# Calculated minimum direct gaps, crystals that contain gallium

We calculate minimum direct gaps for 19 crystals that contain gallium with LAK, running VASP 6.6.1, and list the results below. The structures come from an earlier relaxation with PBEsol, a different method from the one used here. The mean atomic mass follows from the formula of each crystal and is no output of the calculations.

```
crystal     structure  mean atomic mass (u)  minimum direct gap (eV)
Y2ScGaN4         C2/m                  43.6                    1.968
GaSb             R-3m                  95.7                    0.609
GaInN2           Cmmm                  53.1                    1.446
AlGa2In3N6         Cm                  49.6                    1.424
Ga2InSb2P        Imm2                  88.1                    0.359
Sc3AlGa2N6         Cm                  32.1                    3.531
Ga4SbAs2P        Amm2                  72.7                    0.479
YSc4GaN6         P4mm                  35.2                    0.601
GaAlP2           P3m1                  39.7                    2.554
Sc4GaN5          R-3m                  32.0                    1.940
Al4GaN5          R-3m                  24.8                    5.210
AlGaIn6N8        P3m1                  56.1                    1.028
AlGa2In2N5       R-3m                  46.6                    2.337
Sc5GaIn2N8         Cm                  39.8                    1.715
ScGaO3            R32                  32.5                    4.941
ScGaO3             Cm                  32.5                    3.799
AlGa3O6            Pm                  33.2                    3.297
GaN              R-3m                  41.9                    1.787
GaIn3N4            Pm                  58.8                    0.731
```

The mean atomic mass and the minimum direct gap tend to move in opposite directions: a higher mean atomic mass usually comes with a smaller minimum direct gap. GaInN2 and YSc4GaN6 do not fit the tendency. With the higher mean atomic mass (53.1 u against 35.2 u), GaInN2 still has the larger minimum direct gap (1.446 eV against 0.601 eV). Sc4GaN5 matches ScGaO3 (R32) closely in mean atomic mass (32.0 u against 32.5 u) but not in minimum direct gap, where it has 1.940 eV against 4.941 eV. For the 3 entries that contain oxygen, the mean minimum direct gap comes to 4.012 eV. The other entries give 1.732 eV.

These calculations do not show whether all of these crystals can be made, and some exist only on paper.